**Maximum shift of a host atom and outward shift of the neighbours of germanium vacancies**

What follows are the calculated maximum shift of a host atom and outward shift of the neighbours of 13 germanium vacancies. The method was r2SCAN, and the program was GPAW.

```
crystal    crystal structure                                                defect  max. shift of a host atom (Å)  mean outward shift of neighbours (Å)
Si7Ge                  I-42m                          Ge vacancy, cell of 31 atoms                           0.08                                 -0.03
SiGe3                   P3m1            Ge vacancy (site 6 of 6), cell of 31 atoms                           0.16                                 -0.14
Si3Ge2                  R-3m           Ge vacancy (next to 4 Ge), cell of 29 atoms                           0.41                                 -0.36
SiGe2                   P3m1            Ge vacancy (site 2 of 8), cell of 35 atoms                           0.29                                 -0.24
Ge2SiN4                I-42d                          Ge vacancy, cell of 27 atoms                           0.11                                  0.05
Si3Ge3Sn2                 Pm  Ge vacancy (next to 2 Ge and 2 Si), cell of 31 atoms                           2.25                                 -0.63
GeO2                P4_2/mnm                          Ge vacancy, cell of 23 atoms                           0.07                                  0.07
Ge4Te3S                   Pm            Ge vacancy (site 3 of 4), cell of 31 atoms                           0.37                                  0.02
Si3Ge                   P3m1                          Ge vacancy, cell of 35 atoms                           0.23                                 -0.16
Si5Ge                   Imm2                          Ge vacancy, cell of 29 atoms                           0.49                                 -0.24
GeSnSeS                  R3m                          Ge vacancy, cell of 27 atoms                           0.15                                  0.11
SiGe                    Ama2  Ge vacancy (next to 3 Ge and 1 Si), cell of 31 atoms                           0.35                                 -0.26
MgGeCS                  Pmm2                          Ge vacancy, cell of 31 atoms                           0.33                                  0.32
```

The maximum shift of a host atom is largest for the Ge vacancy in Si3Ge3Sn2 (2.25 Å) and smallest for the Ge vacancy in GeO2 (0.07 Å). In most cases, the crystals with the larger maximum shift of a host atom show the smaller outward shift of the neighbours. The tendency does not hold for the Ge vacancy in MgGeCS and the Ge vacancy in Si7Ge. Of the two, the Ge vacancy in MgGeCS has the larger maximum shift of a host atom, at 0.33 Å compared with 0.08 Å. But its outward shift of the neighbours of 0.32 Å is larger than the -0.03 Å of the Ge vacancy in Si7Ge. The Ge vacancy in Ge4Te3S and the Ge vacancy in SiGe2 also go against the trend. The Ge vacancy in Ge4Te3S has the larger maximum shift of a host atom, at 0.37 Å against 0.29 Å. Yet its outward shift of the neighbours of 0.02 Å is larger than the -0.24 Å of the Ge vacancy in SiGe2.